**Worked example: change in volume per atom and distance to the site's neighbours of platinum-doped crystals that contain copper**

The change in volume per atom and distance to the site's neighbours of 6 platinum-doped crystals that contain copper were calculated with SevenNet-l3i5 in SevenNet, and the results are collected in the following table.

| crystal | crystal structure | defect | change in volume (%) | mean distance to neighbours (Å) |
|---|---|---|---|---|
| InCuSe2 | I-42d | Pt-doped, cell of 32 atoms | 0.97 | 2.522 |
| Na3CuO2 | R-3c | Pt-doped, cell of 24 atoms | 2.77 | 1.934 |
| CuBi2 | I4/mcm | Pt-doped, cell of 24 atoms | 0.23 | 2.961 |
| CuPN2 | I-42d | Pt-doped, cell of 32 atoms | 2.21 | 2.208 |
| CuBiSeO | P4/nmm | Pt-doped, cell of 32 atoms | 2.29 | 2.833 |
| NbCu2 | cubic Laves | Pt-doped, cell of 24 atoms | 1.45 | 2.515 |

If we order the crystals by distance to the site's neighbours, the change in volume per atom mostly decreases along the list, so a larger distance to the site's neighbours tends to come with a smaller change in volume per atom. Pt-doped CuBiSeO and Pt-doped NbCu2 go against this tendency. Pt-doped CuBiSeO has the larger distance to the site's neighbours (2.833 Å against 2.515 Å), yet its change in volume per atom is larger: 2.29 % against 1.45 %. Of all the crystals in the table, Pt-doped CuBi2 has the largest distance to the site's neighbours, 2.961 Å, and Pt-doped Na3CuO2 the smallest, 1.934 Å.